The following 8 crystals that contain gallium are listed with their Debye temperature, effective electron mass and maximum zone-centre phonon frequency without LO shift, as calculated with PBEsol in the unnamed program.

```
crystal            elastic Debye temperature (K)  electron mass (mₑ)  max. phonon at Γ, no LO shift (cm⁻¹)
Ga5SbAs2P2 (Imm2)                            342               0.047                                   346
AlGaAg2S4 (I-4)                              270               0.176                                   425
Ga2BSbAs2 (P3m1)                             366               0.198                                   603
AlGaIn2O6 (R3)                               537               0.221                                   645
Ga2BP3 (Cmc2_1)                              548               0.303                                   702
LuGaO3 (R-3)                                 416               0.323                                   643
Al4GaN5 (R3m)                                823               0.380                                   838
AlGa2Ag3O6 (C2/m)                            411               0.382                                   666
```

Among these crystals, the Debye temperature is highest for Al4GaN5 and lowest for AlGaAg2S4, at 823 K and 270 K respectively. Crystals with a higher maximum zone-centre phonon frequency without LO shift tend to have a higher Debye temperature as well. One counterexample is AlGaAg2S4, whose maximum zone-centre phonon frequency without LO shift of 425 cm⁻¹ is higher than that of Ga5SbAs2P2 (346 cm⁻¹), although its Debye temperature, 270 K, is lower than the 342 K of Ga5SbAs2P2.